**On the maximum atomic spin moment, change in volume per atom and gap between filled and empty levels of point defects in crystals that contain tantalum**

Using the unnamed code with HISS, the maximum atomic spin moment, change in volume per atom and gap between filled and empty levels were computed for 6 point defects in crystals that contain tantalum. The table below summarises the results.

```
crystal	crystal structure	defect	max. spin moment of an atom (μB)	change in volume (%)	gap between filled and empty levels (eV)
GdTaO4	C2/c	F-doped, cell of 24 atoms	6.9	1.330	1.862
Ta2VO6	P4_2/mnm	S-doped, cell of 36 atoms	2.4	2.845	2.185
Ta2O5	C2/c	25% Ir	1.0	-1.829	1.933
YTaO4	C2/c	25% Mo	0.6	-0.257	3.006
Ba2LaTaO6	R-3	P-doped, cell of 30 atoms	0.6	3.959	1.199
TaGaO4	P2/c	P-doped, cell of 24 atoms	0.2	6.425	1.553
```

The change in volume per atom ranged from -1.829 % for Ta2O5 with 25% Ir to 6.425 % for P-doped TaGaO4. The table showed a tendency for the gap between filled and empty levels to be smaller in crystals where the change in volume per atom was larger. One exception was S-doped Ta2VO6, whose change in volume per atom of 2.845 % was larger than the 1.330 % of F-doped GdTaO4, while its gap between filled and empty levels, 2.185 eV, was larger than that of F-doped GdTaO4, 1.862 eV.